# Calculated maximum shift of a host atom and density of states near the Fermi level across point defects in crystals that contain germanium

Calculations with PBE in GPAW supply the maximum shift of a host atom and density of states near the Fermi level of 14 point defects in crystals that contain germanium, which the following table sets side by side.

| crystal | crystal structure | defect | max. shift of a host atom (Å) | DOS within 0.4 eV of the Fermi level (states/eV per atom) |
|---|---|---|---|---|
| NbGe3 | Pm-3n | Nb vacancy, cell of 31 atoms | 0.058 | 0.852 |
| Si7Ge | R3 | Ge-on-Si antisite (site 1 of 3), cell of 32 atoms | 0.062 | 0.123 |
| NaAlGe | P4/nmm | Ge vacancy, cell of 23 atoms | 0.081 | 0.213 |
| SiGe4Sn3 | P-43m | Cu interstitial, cell of 33 atoms | 0.106 | 0.150 |
| GeSn | R-3m | Sn-on-Ge antisite, cell of 28 atoms | 0.137 | 0.081 |
| Si4Ge3C | Amm2 | C vacancy, cell of 31 atoms | 0.293 | 0.245 |
| Si3Ge5C4 | Pm | Si-on-C antisite (site 3 of 4), cell of 24 atoms | 0.343 | 0.069 |
| Si3Ge3SnC | R3m | Si-on-C antisite, cell of 32 atoms | 0.358 | 0.053 |
| Ge3C | P-4m2 | Ge vacancy (next to 4 Ge), cell of 31 atoms | 0.441 | 0.141 |
| Ge | R-3 | Ge vacancy (site 1 of 2), +1% biaxial strain in the (0001) plane, cell of 31 atoms | 0.707 | 0.260 |
| Si2GeSn | R3m | Si interstitial, cell of 29 atoms | 0.806 | 0.140 |
| Ge7Pb | P3m1 | F interstitial, cell of 33 atoms | 0.971 | 0.157 |
| SiGe4C | P3m1 | C vacancy, cell of 23 atoms | 1.018 | 0.190 |
| Ge3Sn | P-4m2 | Sn interstitial, cell of 33 atoms | 1.717 | 0.144 |

The maximum shifts of a host atom scatter without a clear trend when we order the crystals by density of states near the Fermi level. Between the Nb vacancy in NbGe3, at 0.058 Å, and the Sn interstitial in Ge3Sn, at 1.717 Å, lie the maximum shifts of a host atom of all the other crystals.